Calculated values of maximum atomic spin moment and gap between filled and empty levels for 8 manganese-doped crystals follow. Method: PBEsol. Program: SIESTA. Geometries come from an earlier relaxation with r2SCAN.

| crystal | crystal structure | defect | max. spin moment of an atom (μB) | gap between filled and empty levels (eV) |
|---|---|---|---|---|
| ZnSe | wurtzite | Mn-doped, cell of 36 atoms | 4.4 | 1.262 |
| CdSe | wurtzite | Mn-doped, cell of 36 atoms | 4.4 | 0.526 |
| InS | Pnnm | Mn-doped, cell of 32 atoms | 4.0 | 0.269 |
| Cu2ZnSnS4 | I-4 | Mn-doped, cell of 32 atoms | 4.2 | 0.252 |
| RuS2 | Pnnm | Mn-doped, cell of 24 atoms | 1.2 | 0.000 |
| SiC | P6_3mc | Mn-doped, cell of 32 atoms | 2.8 | 0.000 |
| SiS2 | I-42d | Mn-doped, cell of 24 atoms | 2.8 | 0.000 |
| CuSbS2 | Pnma | Mn-doped, cell of 32 atoms | 4.1 | 0.000 |

A larger maximum atomic spin moment mostly goes with a larger gap between filled and empty levels in this table. Mn-doped Cu2ZnSnS4 has a larger maximum atomic spin moment than Mn-doped InS (4.2 μB against 4.0 μB). Its gap between filled and empty levels is nevertheless smaller: 0.252 eV against 0.269 eV.